# Computed volume per atom and density of crystals of space group Cm

Here we look at 10 crystals of space group Cm. For each one the table gives volume per atom and density, calculated with PBE+D3(BJ) using Quantum ESPRESSO.

| crystal | volume per atom (Å³) | density (g/cm³) |
|---|---|---|
| InSb3Te6 | 31.0 | 6.7 |
| BiSbTe3 | 31.6 | 7.5 |
| BiSb3Te5S | 30.3 | 6.8 |
| AlB2PN2 | 12.6 | 2.4 |
| CdSn5O6 | 17.4 | 6.4 |
| BiSbSe3 | 26.7 | 7.1 |
| Bi2Sb2Te4SeS | 30.1 | 7.1 |
| AlAgBr2Cl2 | 24.6 | 4.1 |
| AlInSe2 | 23.8 | 5.2 |
| BiSbS3 | 24.1 | 5.9 |

Of all the crystals here, BiSbTe3 has the highest density, with 7.5 g/cm³. The lowest density is found for AlB2PN2, with 2.4 g/cm³. Sorting the rows by density reveals a pattern. Crystals whose density is higher tend to have a volume per atom that is larger, though not in every case. CdSn5O6 and AlAgBr2Cl2 go against this tendency. CdSn5O6 has the higher density of the two (6.4 g/cm³ and 4.1 g/cm³), but its volume per atom of 17.4 Å³ is smaller than that of AlAgBr2Cl2, which is 24.6 Å³. A simple rule links these quantities. Density equals mean atomic mass over volume per atom. For mass in u and volume in Å³, multiplying by 1.6605 gives g/cm³. Of the crystals in the table, 3 contain aluminium. These have a mean density of 3.9 g/cm³. The other crystals have a mean of 6.8 g/cm³. Consider the series BiSbS3 5.9 g/cm³, BiSbSe3 7.1 g/cm³, BiSbTe3 7.5 g/cm³. Only one element changes, moving down a group, and the density increases every time.